For 10 crystals that contain osmium, the volume per atom and basal-plane product of resistivity and mean free path were calculated with PBEsol using VASP and are given below.

\begin{tabular}{lrr}
\hline
crystal & volume per atom (Å³) & basal-plane product of resistivity and mean free path (×10⁻¹⁶ Ω m²) \\
\hline
Co5Os (R32) & 10.8 & 8.370 \\
CoOs (WC type) & 12.2 & 5.059 \\
CoOs (P-3m1) & 12.4 & 7.301 \\
CoOs (P-6m2) & 12.5 & 6.604 \\
CoOs5 (R32) & 13.3 & 9.114 \\
RuOs (WC type) & 13.6 & 5.769 \\
RuOs (P-6m2) & 13.6 & 5.552 \\
RuOs (P-3m1) & 13.6 & 5.594 \\
NiPt2Os (P4/mmm) & 13.7 & 4.861 \\
YOs2Si2 (I4/mmm) & 16.4 & 13.025 \\
\hline
\end{tabular}

Knowing the volume per atom of a crystal in this table says little about its basal-plane product of resistivity and mean free path. The largest basal-plane product of resistivity and mean free path belongs to YOs2Si2 (13.025 ×10⁻¹⁶ Ω m²), the smallest to NiPt2Os (4.861 ×10⁻¹⁶ Ω m²).